**Results for films with (110) faces: electron affinity, minimum direct gap and ionisation energy**

Below are the electron affinity, minimum direct gap and ionisation energy of 10 films with (110) faces. None of these values is measured: each was calculated with vdW-DF-cx, using SIESTA.

| crystal | crystal structure | film | electron affinity (eV) | minimum direct gap (eV) | ionisation energy (eV) |
|---|---|---|---|---|---|
| CaMgTe2(110) | – | 9 Å, Mg at the surface | 4.02 | 0.868 | 4.9 |
| AgCl(110) | – | 10 Å, Ag at the surface | 4.38 | 1.170 | 5.4 |
| Li2O(110) | antifluorite | 13.1 Å | 1.13 | 3.617 | 4.7 |
| ZnSnP2(110) | I-42d | 4.0 Å | 4.18 | 1.428 | 5.3 |
| LiAlF4(110) | P-43m | 11.7 Å | 3.02 | 6.560 | 9.5 |
| SiGe(110) | zinc blende | 9.8 Å, H-capped | 3.38 | 1.168 | 4.5 |
| Cu2Ag3Cl5(110) | – | 10 Å, Cu at the surface | 4.89 | 0.754 | 5.6 |
| GaBi(110) | zinc blende | 4.5 Å | 3.57 | 1.062 | 4.2 |
| Si(110) | diamond | 11.5 Å, H-capped | 3.80 | 0.970 | 4.8 |
| CaTe(110) | – | 9 Å, Ca at the surface | 2.38 | 1.974 | 4.2 |

If the crystals are compared in pairs, the one with the larger minimum direct gap usually has the smaller electron affinity. AgCl(110) and Si(110) go against this tendency. The minimum direct gap is larger for AgCl(110) (1.170 eV) than for Si(110) (0.970 eV), whereas the electron affinity of AgCl(110), 4.38 eV, is larger than that of Si(110), 3.80 eV.

ZnSnP2(110) likewise does not follow the trend when set against GaBi(110). Its minimum direct gap is larger (1.428 eV versus 1.062 eV), whereas its electron affinity is larger (4.18 eV versus 3.57 eV). Of the crystals in the table, Cu2Ag3Cl5(110) has the largest electron affinity (4.89 eV) and Li2O(110) the smallest electron affinity (1.13 eV).